Calculations with PBEsol, performed in SIESTA 5.4.2, provide the maximum atomic spin moment and gap between filled and empty levels of the 6 point defects in crystals that contain chlorine tabulated below. The geometries were not optimized with the present method. They had been relaxed with PBE in advance.

| crystal | crystal structure | defect | max. spin moment of an atom (μB) | gap between filled and empty levels (eV) |
|---|---|---|---|---|
| Na3ICl2 | P-3m1 | H interstitial, +2.4% biaxial strain in the (0001) plane, cell of 25 atoms | 0.462 | 1.180 |
| YClO | P4/nmm | Cl vacancy, cell of 23 atoms | 0.123 | 0.298 |
| FePCl | Pmn2_1 | Fe interstitial, cell of 25 atoms | 1.460 | 0.208 |
| Cs2CoNiCl6 | P-3m1 | Cs interstitial, cell of 31 atoms | 2.412 | 0.018 |
| RbNiCl3 | P6_3/mmc | Ni interstitial, cell of 31 atoms | 1.416 | 0.016 |
| KCl | rock salt | K vacancy, cell of 31 atoms | 0.113 | 0.000 |

No clear relation between maximum atomic spin moment and gap between filled and empty levels can be seen in this table. The maximum atomic spin moment ranges from 0.113 μB for the K vacancy in KCl to 2.412 μB for the Cs interstitial in Cs2CoNiCl6.